## Densities of states near the Fermi level of crystals that contain tungsten

Using PBEsol in Quantum ESPRESSO, densities of states near the Fermi level were calculated for 10 crystals that contain tungsten, and the table gives the results. All structures come from an earlier relaxation with PBE, a different method. The column of mean atomic mass follows from the formula alone.

| crystal | structure | DOS within 0.2 eV of the Fermi level (states/eV per atom) | mean atomic mass (u) |
|---|---|---|---|
| WPb2 | P6_222 | 0.7 | 199.4 |
| Hg2WO4 | I4/mmm | 0.4 | 92.7 |
| HfWSe5 | I4mm | 0.6 | 108.2 |
| W2MoSi6 | Fmmm | 0.1 | 70.2 |
| Co3Pt2W5 | P4/mmm | 0.7 | 148.6 |
| WSi2 | I4/mmm | 0.1 | 80.0 |
| TaW | Imma | 0.7 | 182.4 |
| Zr2V2WMo | C2/m | 1.2 | 94.0 |
| KLaWO4 | I4mm | 0.4 | 60.8 |
| Ta2WSi4Ge2 | C2 | 0.3 | 89.3 |

The mean atomic mass and the density of states near the Fermi level tend to rise together: a crystal whose mean atomic mass is higher usually has a higher density of states near the Fermi level. Compare WPb2 with Zr2V2WMo: WPb2 has the higher mean atomic mass, 199.4 u against 94.0 u, and still its density of states near the Fermi level (0.7 states/eV per atom) is lower than that of Zr2V2WMo (1.2 states/eV per atom). In WSi2 versus KLaWO4 the tendency breaks down too. Although WSi2 has the higher mean atomic mass, at 80.0 u against 60.8 u, the density of states near the Fermi level of WSi2 (0.1 states/eV per atom) is lower than that of KLaWO4 (0.4 states/eV per atom). Hg2WO4 and Zr2V2WMo have nearly the same mean atomic mass, 92.7 u and 94.0 u, yet clearly different values of density of states near the Fermi level: 0.4 states/eV per atom and 1.2 states/eV per atom. Taking the 3 crystals that contain silicon as one group, their mean density of states near the Fermi level is 0.2 states/eV per atom, against 0.7 states/eV per atom for the rest.